Values of maximum lasting d-shell moment and quasiparticle mass enhancement in crystals that contain nitrogen

For 7 crystals that contain nitrogen, we calculated the maximum lasting d-shell moment and quasiparticle mass enhancement with PBEsol+DMFT, using w2dynamics 1.1.5 on the bands of Quantum ESPRESSO 7.5. The results are collected in the table below. We used structures that had previously been relaxed with r2SCAN. The DMFT results are for the paramagnetic state at 600 K.

```
crystal           max. lasting moment of a d shell (μB)  mass enhancement
Ta2CrRuN2 (P4mm)                                    1.1              1.75
Ta3VN5 (Cm)                                         0.7              1.66
Ti2N (CdI2 type)                                    0.1              1.19
TaNbN2 (Pbcm)                                       0.1              1.04
V2InN (P6_3/mmc)                                    0.3              1.38
ZrTiCN (R3m)                                        0.0              1.08
ZrTi3N4 (Pmmm)                                      0.1              1.18
```

Looking at the maximum lasting d-shell moment, the largest value belongs to Ta2CrRuN2 (1.1 μB) and the smallest to ZrTiCN (0.0 μB). Broadly, where the quasiparticle mass enhancement is larger, the maximum lasting d-shell moment is larger too. The trend does not hold for ZrTiCN and TaNbN2. Although the quasiparticle mass enhancement of ZrTiCN is larger (1.08 versus 1.04), its maximum lasting d-shell moment (0.0 μB) is smaller than that of TaNbN2 (0.1 μB). Of the crystals listed, 3 contain tantalum. Their maximum lasting d-shell moment averages 0.6 μB, against 0.1 μB for the remaining ones.